### A table of crystals that contain nitrogen with Debye temperature, bulk modulus and mean nearest-neighbour distance

Here are 11 crystals that contain nitrogen. We calculated their Debye temperature, bulk modulus and mean nearest-neighbour distance with PET-OMat-S+D3(BJ), using UPET.

<table>
<tr><th>crystal</th><th>structure</th><th>elastic Debye temperature (K)</th><th>bulk modulus (GPa)</th><th>mean nearest-neighbour distance (Å)</th></tr>
<tr><td>GaIn2N3</td><td>Immm</td><td>524.8</td><td>179</td><td>2.22</td></tr>
<tr><td>ScAlInN3</td><td>P2_1</td><td>509.6</td><td>152</td><td>1.97</td></tr>
<tr><td>Zr3Si3N8</td><td>P-6</td><td>323.0</td><td>104</td><td>1.83</td></tr>
<tr><td>ScAlInN3</td><td>C2/m</td><td>698.9</td><td>208</td><td>2.15</td></tr>
<tr><td>Si5SnN8</td><td>Pm</td><td>692.1</td><td>169</td><td>1.75</td></tr>
<tr><td>Hf3Si3N8</td><td>P-6</td><td>351.4</td><td>143</td><td>1.83</td></tr>
<tr><td>In2BN3</td><td>Cmc2_1</td><td>541.4</td><td>180</td><td>1.78</td></tr>
<tr><td>Si5GeN8</td><td>Pm</td><td>825.3</td><td>227</td><td>1.74</td></tr>
<tr><td>YSc5N6</td><td>P4/mmm</td><td>821.2</td><td>192</td><td>2.22</td></tr>
<tr><td>LaSc5GaN7</td><td>Cm</td><td>614.9</td><td>172</td><td>2.15</td></tr>
<tr><td>AlN</td><td>rock salt</td><td>1161.4</td><td>234</td><td>2.01</td></tr>
</table>

- The Debye temperature runs from 323.0 K for Zr3Si3N8 up to 1161.4 K for AlN.
- Now compare the bulk modulus with the Debye temperature. A higher bulk modulus mostly comes with a higher Debye temperature.
- But look at GaIn2N3 and Si5SnN8. GaIn2N3 has the higher bulk modulus, 179 GPa against 169 GPa. Yet its Debye temperature is lower: 524.8 K against 692.1 K.